Listed below are 8 crystals that contain gold together with their maximum atomic spin moment, degree of spin polarisation near the Fermi level and density of states near the Fermi level. These values were obtained from PBEsol calculations in the unnamed plane-wave code.

| crystal | max. spin moment of an atom (μB) | degree of spin polarisation (%) | DOS within 0.2 eV of the Fermi level (states/eV per atom) |
|---|---|---|---|
| Mn3Au2PtSb3 (P3m1) | 4.11 | 3.28 | 0.3 |
| CrAu7 (Fm-3m) | 3.68 | 19.91 | 0.3 |
| FeAu7 (Fm-3m) | 3.09 | 67.70 | 1.0 |
| VAu7 (Fm-3m) | 2.51 | 44.15 | 0.7 |
| Au7Mo (Fm-3m) | 2.32 | 17.04 | 0.6 |
| Cr2GaAuO4 (C2/m) | 2.26 | 15.60 | 0.2 |
| InCoAu2Sn2 (Immm) | 0.98 | 41.85 | 0.7 |
| AlFeAu2O4 (R-3m) | 0.90 | 97.06 | 0.5 |

The highest degree of spin polarisation near the Fermi level in the table belongs to AlFeAu2O4 (97.06 %). The lowest belongs to Mn3Au2PtSb3 (3.28 %). As a rule, though not without exceptions, the crystals with the higher density of states near the Fermi level are also those with the higher degree of spin polarisation near the Fermi level. The tendency is not followed by InCoAu2Sn2 and AlFeAu2O4. Here InCoAu2Sn2 has the higher density of states near the Fermi level, 0.7 states/eV per atom compared with 0.5 states/eV per atom, while its degree of spin polarisation near the Fermi level of 41.85 % is lower than the value of 97.06 % for AlFeAu2O4.